Films with (110) faces: net spin moment per atom and work function

For 9 films with (110) faces, the net spin moment per atom and work function were calculated with PBEsol using SIESTA. The results are given in the table. The calculations used crystal structures that had been relaxed with PBE.

| crystal | crystal structure | film | net moment per atom (μB) | work function (eV) |
|---|---|---|---|---|
| Fe2CoNi(110) | Pmmm | 6.2 Å | 2.00 | 4.78 |
| Fe2Co2NiPt(110) | P4/mmm | 6.1 Å | 1.79 | 4.89 |
| FeNi(110) | P4/mmm | 7.1 Å | 1.74 | 4.38 |
| MnGa(110) | P4/mmm | 11.5 Å | 1.43 | 4.47 |
| MnPtSb(110) | half-Heusler | 6.6 Å | 1.36 | 4.44 |
| AlFeCo2(110) | P4/mmm | 4.0 Å | 1.27 | 4.59 |
| Co2PdPt(110) | Pmmm | 4.4 Å | 1.21 | 5.10 |
| CoNiCu(110) | I4mm | 5.3 Å | 0.82 | 4.64 |
| AlFe(110) | CsCl type | 10.2 Å | 0.65 | 4.46 |

Within this table, the net spin moment per atom cannot be inferred from the work function. The two show no clear trend. A mean work function of 4.80 eV is found for the 5 crystals that contain cobalt, and one of 4.44 eV for the rest. Although the work function of MnGa(110) (4.47 eV) is close to that of AlFe(110) (4.46 eV), their net spin moment per atom differs markedly: 1.43 μB against 0.65 μB. Co2PdPt(110) has the largest work function of all entries, 5.10 eV, while FeNi(110) has the smallest work function, 4.38 eV.